The table lists the mean nearest-neighbour distance and heat capacity at 300 K of 8 crystals of space group P-3m1, calculated with PBEsol in VASP 6.6.1.

<table>
<tr><th>crystal</th><th>mean nearest-neighbour distance (Å)</th><th>isobaric heat capacity at 300 K (J/(K·mol of atoms))</th></tr>
<tr><td>YSc2N3</td><td>2.287</td><td>19.92</td></tr>
<tr><td>SiGe</td><td>2.393</td><td>21.65</td></tr>
<tr><td>Zn2BeCu3</td><td>2.423</td><td>24.05</td></tr>
<tr><td>YAl2Si2</td><td>2.581</td><td>22.46</td></tr>
<tr><td>Ti3Ru2Os</td><td>2.639</td><td>23.04</td></tr>
<tr><td>Ti3RuOs2</td><td>2.643</td><td>23.02</td></tr>
<tr><td>CdPb2SeS2</td><td>2.864</td><td>25.14</td></tr>
<tr><td>Y3Ag2Ir</td><td>2.991</td><td>25.24</td></tr>
</table>

The heat capacity at 300 K spans from 19.92 J/(K·mol of atoms) for YSc2N3 to 25.24 J/(K·mol of atoms) for Y3Ag2Ir. A higher heat capacity at 300 K is, in most cases, accompanied by a larger mean nearest-neighbour distance. Compared with Ti3RuOs2, Zn2BeCu3 has a higher heat capacity at 300 K (24.05 J/(K·mol of atoms) against 23.02 J/(K·mol of atoms)) but a smaller mean nearest-neighbour distance (2.423 Å against 2.643 Å), contrary to the trend.